Results for crystals that contain copper: mean nearest-neighbour distance, formation energy and density

For this sheet I ran PBE calculations in VASP on 18 crystals that contain copper. The table gives the resulting mean nearest-neighbour distance, formation energy and density. The column of mean atomic mass needs no calculation, since the formula determines it.

| crystal | structure | mean nearest-neighbour distance (Å) | formation energy (eV/atom) | mean atomic mass (u) | density (g/cm³) |
|---|---|---|---|---|---|
| ZrNbCu2 | Pmma | 2.61 | 0.036 | 77.8 | 7.88 |
| BaNaCuO2 | C2/c | 2.08 | −1.535 | 51.2 | 4.64 |
| Co3Ni2Cu3 | P-6m2 | 2.32 | 0.343 | 60.6 | 8.20 |
| CoCu5Ag2 | P3m1 | 2.58 | 0.160 | 74.1 | 9.12 |
| GaCoCuAs | Pmn2_1 | 2.36 | −0.120 | 66.8 | 7.76 |
| GaCuO2 | Pna2_1 | 1.90 | −1.180 | 41.3 | 5.54 |
| CoNiCu2 | P4mm | 2.48 | 0.047 | 61.2 | 8.90 |
| NiCuAgSn | Pmm2 | 2.69 | 0.027 | 87.2 | 9.27 |
| BaAlCuH6 | F-43m | 1.94 | −0.114 | 26.0 | 3.60 |
| Co3Cu | I4/mmm | 2.51 | 0.122 | 60.1 | 8.93 |
| In2Cu9Au | P3m1 | 2.61 | 0.188 | 83.2 | 9.36 |
| RbVCuN2 | P-4m2 | 2.19 | −0.235 | 45.6 | 4.58 |
| Co2Cu2Pt | R3m | 2.56 | 0.099 | 88.0 | 11.60 |
| Sr2CuWS6 | Fm-3m | 2.58 | −0.821 | 61.5 | 4.70 |
| Mn4FeCo4Ni4Cu3 | I4mm | 2.45 | 0.041 | 58.5 | 8.40 |
| Ti4NiCu5 | P4/mmm | 2.61 | −0.048 | 56.8 | 6.74 |
| Cu2As | P4/nmm | 2.49 | 0.015 | 67.3 | 7.73 |
| CuW | P4/mmm | 2.64 | 0.371 | 123.7 | 14.57 |

In this table NiCuAgSn has the largest mean nearest-neighbour distance, 2.69 Å, and GaCuO2 the smallest, 1.90 Å. Crystals with a larger mean nearest-neighbour distance mostly have a higher mean atomic mass as well. Not every pair follows this. For Ti4NiCu5 the mean nearest-neighbour distance is 2.61 Å and for GaCoCuAs it is 2.36 Å, so Ti4NiCu5 has the larger mean nearest-neighbour distance, yet the mean atomic mass of Ti4NiCu5, 56.8 u, is lower than that of GaCoCuAs, 66.8 u. A further exception is ZrNbCu2 against Co2Cu2Pt: ZrNbCu2 has the larger mean nearest-neighbour distance (2.61 Å versus 2.56 Å), but its mean atomic mass is lower, at 77.8 u compared with 88.0 u. PBE usually gives volumes slightly larger than measured, and so densities slightly too low.